For 16 crystals of space group C2, the band gap and mean nearest-neighbour distance were computed at the PBEsol level with VASP 6.6.1. The table gives the results.

```
crystal      band gap (eV)  mean nearest-neighbour distance (Å)
HfTi                   0.0                               2.8597
In3AgAu                0.0                               2.7584
Al2GaIn3Sb6            0.2                               2.7093
Ga2In3Sb5              0.0                               2.7027
Ba4Si5Ge3              0.0                               2.6946
Ni2Pt2RhRu             0.0                               2.6017
ZrTi3Si4Ge4            0.0                               2.5745
Ge2SeS3                2.0                               2.2545
Ga5Sb2AsN2             0.0                               2.1600
Si2GeS6                1.8                               2.1510
CaZn2O3                1.6                               2.0113
Si5SnC6                1.3                               1.9045
Nb2ZnCdO7              3.1                               1.9008
CoCuF8                 0.0                               1.7545
LaLuSi2O7              4.6                               1.7521
AuBiP2O7               3.2                               1.6593
```

No crystal in the table exceeds the mean nearest-neighbour distance of HfTi, and none falls below that of AuBiP2O7. As the mean nearest-neighbour distance grows, the band gap tends to fall, though not in every case. Ge2SeS3 and CoCuF8 go against this tendency. Ge2SeS3 has the larger mean nearest-neighbour distance (2.2545 Å against 1.7545 Å), yet its band gap, 2.0 eV, is larger than that of CoCuF8, 0.0 eV. CoCuF8 and LaLuSi2O7 have nearly the same mean nearest-neighbour distance, 1.7545 Å and 1.7521 Å, but clearly different band gaps, 0.0 eV and 4.6 eV.